## Work function and density of states near the Fermi level of films that contain molybdenum

Each row of the table is one of 10 films that contain molybdenum, and the columns give the work function and density of states near the Fermi level. These values were obtained by calculation with PBEsol in Quantum ESPRESSO 7.5.

| crystal | crystal structure | film | work function (eV) | DOS within 0.2 eV of the Fermi level (states/eV per atom) |
|---|---|---|---|---|
| MoO2(001) | P4_2/mnm | 6.3 Å | 4.628 | 0.32 |
| Ta5MoC6(100) | C2/m | 14.1 Å | 4.269 | 0.34 |
| WMoB4(11-20) | R3m | 9.0 Å | 4.989 | 0.41 |
| WMo2N3(11-20) | P-6m2 | 5.7 Å | 4.463 | 0.42 |
| WMoGe4(110) | Cmme | 8.1 Å | 4.705 | 0.52 |
| Ta3Mo2B5(001) | – | 8 Å, Mo at the surface | 4.136 | 0.54 |
| WMoSi4(100) | – | 8 Å, Si at the surface | 4.510 | 0.56 |
| WMoC(100) | Pca2_1 | 6.0 Å | 4.363 | 0.69 |
| VMoGe4(100) | P2_1/m | 12.6 Å | 4.757 | 0.73 |
| W3Mo2(110) | C2/m | 4.2 Å | 4.356 | 1.02 |

The largest work function belongs to WMoB4(11-20) (4.989 eV), the smallest to Ta3Mo2B5(001) (4.136 eV). For density of states near the Fermi level and work function, this table shows no clear relation.